We calculated the maximum zone-centre phonon frequency without LO shift and mean nearest-neighbour distance of 9 crystals that contain nitrogen with PBE+D3(BJ), running the calculations in VASP. The table gathers the results.

| crystal | structure | max. phonon at Γ, no LO shift (cm⁻¹) | mean nearest-neighbour distance (Å) |
|---|---|---|---|
| ZrNCl | R-3m | 608 | 2.335 |
| Al2PN | R3m | 649 | 2.024 |
| ZnGeN2 | R3m | 759 | 1.880 |
| GaBSbN | P-6m2 | 903 | 2.028 |
| BN | zinc blende | 1047 | 1.562 |
| SnPN3 | Amm2 | 1067 | 1.727 |
| GaB3PN3 | Pmm2 | 1299 | 1.553 |
| AlB3N4 | Imm2 | 1525 | 1.499 |
| B4PN3 | Pmm2 | 1533 | 1.513 |

Start by finding the ends of the range. B4PN3 has the highest maximum zone-centre phonon frequency without LO shift in the table, 1533 cm⁻¹, and ZrNCl has the lowest maximum zone-centre phonon frequency without LO shift, 608 cm⁻¹. In this table, mean nearest-neighbour distance and maximum zone-centre phonon frequency without LO shift tend to pull against each other, with a larger mean nearest-neighbour distance in most cases pairing with a lower maximum zone-centre phonon frequency without LO shift. The trend breaks for GaBSbN and Al2PN: GaBSbN has a larger mean nearest-neighbour distance (2.028 Å, against 2.024 Å for Al2PN), but the maximum zone-centre phonon frequency without LO shift of GaBSbN is higher, at 903 cm⁻¹ against 649 cm⁻¹. Group the crystals by whether they contain boron. The 5 that do have a mean maximum zone-centre phonon frequency without LO shift of 1261 cm⁻¹, the others one of 771 cm⁻¹.